# Computed values: work function and net spin moment per atom of films that contain gallium

Calculations with PBEsol in VASP gave the work function and net spin moment per atom of 6 films that contain gallium. These values are collected in the table.

```
crystal          crystal structure                    film  work function (eV)  net moment per atom (μB)
ScMnGa2Ni4(100)                  –  8 Å, Sc at the surface               3.903                     0.457
V2Ga4Pb(100)                     –  9 Å, Pb at the surface               4.062                     0.026
Ga2Fe5B3(001)                    –  7 Å, Ga at the surface               4.286                     0.630
MnGaNi2(100)                     –  8 Å, Mn at the surface               4.558                     1.044
MnGa(110)                   P4/mmm                   7.6 Å               4.559                     1.305
GaFe3(110)                       –  8 Å, Fe at the surface               4.797                     1.676
```

The work function tends to follow the net spin moment per atom. It is mostly larger where the net spin moment per atom is larger. Check ScMnGa2Ni4(100) and V2Ga4Pb(100) for yourself. ScMnGa2Ni4(100) has the larger net spin moment per atom (0.457 μB, against 0.026 μB for V2Ga4Pb(100)), yet its work function (3.903 eV) is smaller than that of V2Ga4Pb(100) (4.062 eV).